Crystals that contain tin: transverse speed of sound and estimated Vickers hardness

Here are 9 crystals that contain tin. For each one the table gives the transverse speed of sound and estimated Vickers hardness. These are calculated values, from PET-OMAD-S runs in UPET.

```
crystal    structure  transverse speed of sound (km/s)  estimated Vickers hardness (GPa)
Ge5SnC6           Cm                             4.511                             18.78
SnC3           P-4m2                             4.345                             18.03
Si2GeSnC2         Cm                             3.791                             10.87
Si8Ge2SnC         P1                             3.689                              7.39
GeSn6C5         Pmm2                             3.123                              9.81
Si5Ge4Sn         R3m                             3.007                              5.58
Si5Ge4Sn3       P3m1                             2.650                              4.78
Ge9Sn             Cm                             2.533                              5.20
Ge3Sn          P-4m2                             2.289                              4.32
```

The highest estimated Vickers hardness belongs to Ge5SnC6, with 18.78 GPa. The lowest estimated Vickers hardness belongs to Ge3Sn, with 4.32 GPa. Crystals with a higher estimated Vickers hardness tend to have a higher transverse speed of sound as well. The rule is not strict. GeSn6C5 and Si8Ge2SnC break the pattern. With 9.81 GPa against 7.39 GPa, GeSn6C5 has the higher estimated Vickers hardness. Its transverse speed of sound of 3.123 km/s is lower than the 3.689 km/s of Si8Ge2SnC. 5 crystals in the table contain carbon. Their mean estimated Vickers hardness is 12.98 GPa. The rest average 4.97 GPa.